Calculations with PET-OMat-S+D3(BJ) in UPET 0.3.1 give the formation energy and mean nearest-neighbour distance for the 12 crystals of space group Amm2 in the table below. Note the difference in origin: the mean atomic mass follows from the formula, while the other values were calculated.

```
crystal,formation energy (eV/atom),mean nearest-neighbour distance (Å),mean atomic mass (u)
Mg3CdSeS3,-1.2326,2.470,45.1
In4Sb3As,-0.0520,2.745,112.4
CdHg3SeS3,-0.2885,2.565,111.2
Al3B3As4P2,0.4212,2.070,39.6
Al4SbP3,-0.3866,2.399,40.3
Sc3Al2GaN6,-1.4518,1.971,28.5
Al3B3P2N4,-0.5145,1.619,19.3
B2AsN,0.1439,1.613,27.6
AlB5As6,0.5450,1.981,44.2
Al3BAs4,-0.1656,2.275,48.9
ZnCd3TeSe2S,-0.4936,2.567,90.0
In4AsP3,-0.1765,2.563,78.4
```

For these crystals, the formation energy does not rise or fall in any regular way with the mean atomic mass. The mean formation energy is 0.1193 eV/atom for the 6 crystals that contain arsenic and -0.7279 eV/atom for all the others. Take Al3B3As4P2 and Al4SbP3: their mean atomic masses (39.6 u and 40.3 u) are close, while their formation energies (0.4212 eV/atom and -0.3866 eV/atom) are clearly apart. The formation energy is highest for AlB5As6, at 0.5450 eV/atom, and lowest for Sc3Al2GaN6, at -1.4518 eV/atom.